This brief covers 14 crystals that contain oxygen. Their density and mean nearest-neighbour distance, as listed in the table, were calculated with PET-OMat-S in UPET. The values of mean atomic mass derive from the composition, not from the calculations.

\begin{tabular}{lrrr}
\hline
crystal & density (g/cm³) & mean atomic mass (u) & mean nearest-neighbour distance (Å) \\
\hline
CO2 (P6\_422) & 2.943 & 14.7 & 1.399 \\
Li2MnFeO4 (I-4m2) & 4.232 & 23.6 & 2.018 \\
FeCuC2O6 (R-3) & 4.042 & 23.9 & 1.467 \\
Al2NiO4 (spinel) & 4.305 & 25.2 & 1.938 \\
SiGeO4 (Pmn2\_1) & 5.132 & 27.5 & 1.827 \\
Li4TaCo3O8 (R-3m) & 5.590 & 32.1 & 2.047 \\
Zr2SO3 (Pmm2) & 4.291 & 43.8 & 2.101 \\
W2SiGeO8 (Cmm2) & 7.823 & 49.7 & 1.888 \\
GaIn3O6 (R32) & 6.811 & 51.0 & 2.079 \\
Ta3VO10 (Pm) & 6.538 & 53.8 & 1.898 \\
YTaO4 (P2/c) & 7.325 & 55.6 & 1.990 \\
CaSn2PbO6 (P4/mmm) & 7.011 & 58.1 & 2.209 \\
CuWPb2O6 (I4/m) & 9.460 & 75.8 & 2.108 \\
PdPbO2 (Imma) & 9.098 & 86.4 & 2.134 \\
\hline
\end{tabular}

Mean atomic mass and mean nearest-neighbour distance broadly go together in this set, with a higher mean atomic mass usually matched by a larger mean nearest-neighbour distance. W2SiGeO8 and Li2MnFeO4 run against this tendency. The mean atomic mass of W2SiGeO8 is higher (49.7 u against 23.6 u), yet its mean nearest-neighbour distance is smaller (1.888 Å against 2.018 Å).

The comparison of Ta3VO10 with Li4TaCo3O8 yields a further exception. Of the two, Ta3VO10 has the higher mean atomic mass, 53.8 u as opposed to 32.1 u. Its mean nearest-neighbour distance, however, is smaller: 1.898 Å for Ta3VO10 against 2.047 Å for Li4TaCo3O8. Among the crystals listed, CaSn2PbO6 has the largest mean nearest-neighbour distance (2.209 Å) and CO2 the smallest (1.399 Å).